We calculate the minimum direct gaps of 10 crystals that contain cadmium with HSE06@PBE, using GPAW 26.7.0, and collect the results in the table below. All calculations use geometries relaxed beforehand with r2SCAN. The mean atomic mass is not a result of the calculations. It follows directly from the formula.

| crystal | structure | mean atomic mass (u) | minimum direct gap (eV) |
|---|---|---|---|
| MgCdS2 | R-3m | 50.21 | 2.57 |
| Zn2CdHg3Se3S3 | P31m | 98.17 | 1.08 |
| Cd4SeS3 | P3m1 | 78.10 | 1.62 |
| CaMg2CdTe4 | Cm | 88.94 | 2.49 |
| Cd2PI | P3m1 | 95.67 | 0.83 |
| Cd5HgSeS5 | Cm | 83.49 | 1.53 |
| HfCd4SnO8 | P2/m | 62.49 | 2.41 |
| ZnBeCdSe3 | P3m1 | 70.62 | 2.02 |
| CdSeO4 | Pmn2_1 | 42.56 | 4.17 |
| Cd3SiGe2N6 | C2/m | 49.55 | 2.35 |

The minimum direct gap and the mean atomic mass mostly move in opposite directions: where the minimum direct gap is larger, the mean atomic mass is usually lower. Compare CaMg2CdTe4 and ZnBeCdSe3: the minimum direct gap is 2.49 eV for CaMg2CdTe4 and 2.02 eV for ZnBeCdSe3, while the mean atomic mass is 88.94 u and 70.62 u. So CaMg2CdTe4 has the larger minimum direct gap but a higher mean atomic mass. The minimum direct gap is largest for CdSeO4, at 4.17 eV, and smallest for Cd2PI, at 0.83 eV.